## Calculated volume per atom, density and formation energy for crystals of space group Cmcm

We calculated the volume per atom, density and formation energy of 18 crystals of space group Cmcm with PET-OMat-S. The calculations were run in UPET 0.3.1, and the results are collected in the table below.

\begin{tabular}{lrrr}
\hline
crystal & volume per atom (Å³) & density (g/cm³) & formation energy (eV/atom) \\
\hline
K4Bi3 & 44.182 & 4.21 & -0.341 \\
CsKCl2 & 37.624 & 2.68 & -2.063 \\
CsAu2Br3 & 36.663 & 5.79 & -0.716 \\
SrBi2 & 34.617 & 8.08 & -0.568 \\
Ga2Tl2Te3Se & 31.427 & 6.67 & -0.424 \\
LaAu & 27.933 & 9.98 & -0.851 \\
K2CuP & 26.749 & 2.68 & -0.347 \\
NaHg & 26.557 & 6.99 & -0.256 \\
ThAu & 26.148 & 13.62 & -0.648 \\
ScHf3N & 18.532 & 10.65 & -0.713 \\
ZrGe2 & 18.528 & 7.06 & -0.605 \\
Ta3Ru & 17.119 & 15.61 & -0.202 \\
NbP & 15.545 & 6.62 & -0.754 \\
MnAl6 & 15.292 & 3.36 & -0.177 \\
Ta2WC3 & 10.978 & 14.67 & -0.333 \\
Al2GaN3 & 10.457 & 4.39 & -0.967 \\
Ti3CN2 & 9.800 & 5.19 & -1.508 \\
Fe3NiB2 & 8.961 & 7.66 & -0.279 \\
\hline
\end{tabular}

Knowing the volume per atom of a crystal here tells one little about its density. To get a density, divide the mean atomic mass by the volume per atom. For masses in u and volumes in Å³, the quotient times 1.6605 is the density in g/cm³. Among these crystals the volume per atom is largest for K4Bi3 and smallest for Fe3NiB2, with values of 44.182 Å³ and 8.961 Å³.